Here are Fermi velocity and volume per atom for 9 crystals that contain phosphorus. All values come from PBE calculations run in CP2K.

```
crystal	structure	mean Fermi velocity (×10⁵ m/s)	volume per atom (Å³)
Rh2P	antifluorite	8.448	14.4
AlBPN	Pmm2	8.409	11.3
Al2PN	R-3m	8.301	12.1
PdPtSbP	P3m1	5.893	19.2
TiNbPC	P4/mmm	5.838	13.4
SrCdP	P-6m2	4.721	26.2
NbP	Cmcm	4.357	15.5
NbP	NiAs type	3.667	16.3
ZnSiP2	P3m1	3.279	19.7
```

SrCdP comes out with the largest volume per atom, 26.2 Å³. The smallest volume per atom belongs to AlBPN, at 11.3 Å³. Roughly speaking, Fermi velocity runs against volume per atom: a larger volume per atom mostly goes with a lower Fermi velocity. Compare Rh2P with Al2PN: volume per atom is 14.4 Å³ and 12.1 Å³, Fermi velocity is 8.448 ×10⁵ m/s and 8.301 ×10⁵ m/s. So Rh2P has the larger volume per atom but the higher Fermi velocity.